Data set: mean nearest-neighbour distance and minimum direct gap of films with (010) faces

This data set lists the mean nearest-neighbour distance and minimum direct gap of 13 films with (010) faces, all calculated with PBE in VASP.

\begin{tabular}{lrrrr}
\hline
crystal & crystal structure & film & mean nearest-neighbour distance (Å) & minimum direct gap (eV) \\
\hline
CaTi2O5(010) & Pmmn & 17.6 Å & 1.889 & 3.12 \\
HfSnO4(010) & Cmmm & 6.9 Å & 2.006 & 2.58 \\
ZnCd2Te2S(010) & Cm & 4.4 Å & 2.474 & 2.14 \\
MgZnO2(010) & Cm & 6.6 Å & 1.925 & 2.10 \\
Sb4Te3Se3(010) & C2/m & 4.2 Å & 2.666 & 1.57 \\
Al2GaAs3(010) & Imm2 & 18.3 Å & 2.473 & 1.36 \\
Ba2TaBiO6(010) & C2/m & 9.1 Å & 2.153 & 1.04 \\
HfTiS4(010) & Pc & 12.4 Å & 2.397 & 1.00 \\
Al2InSb3(010) & Imm2 & 13.5 Å & 2.716 & 1.00 \\
Bi4AsTe4I(010) & C2/m & 4.3 Å & 2.920 & 0.75 \\
Sb4Te5Se(010) & Cm & 6.3 Å & 2.792 & 0.52 \\
AlGaIn2Sb4(010) & Cm & 6.8 Å & 2.740 & 0.52 \\
Pb3TeSe2(010) & C2/m & 20.2 Å & 3.030 & 0.48 \\
\hline
\end{tabular}

The minimum direct gap ranges from 0.48 eV for Pb3TeSe2(010) up to 3.12 eV for CaTi2O5(010). Across the table, crystals with a larger mean nearest-neighbour distance tend to have a smaller minimum direct gap, although the trend is not strict. One departure from this trend is ZnCd2Te2S(010): its mean nearest-neighbour distance of 2.474 Å is larger than that of Ba2TaBiO6(010) (2.153 Å), yet its minimum direct gap, 2.14 eV, is larger than the 1.04 eV of Ba2TaBiO6(010). Averaged over the 4 crystals that contain oxygen, the minimum direct gap is 2.21 eV. For the remaining crystals the mean is 1.04 eV.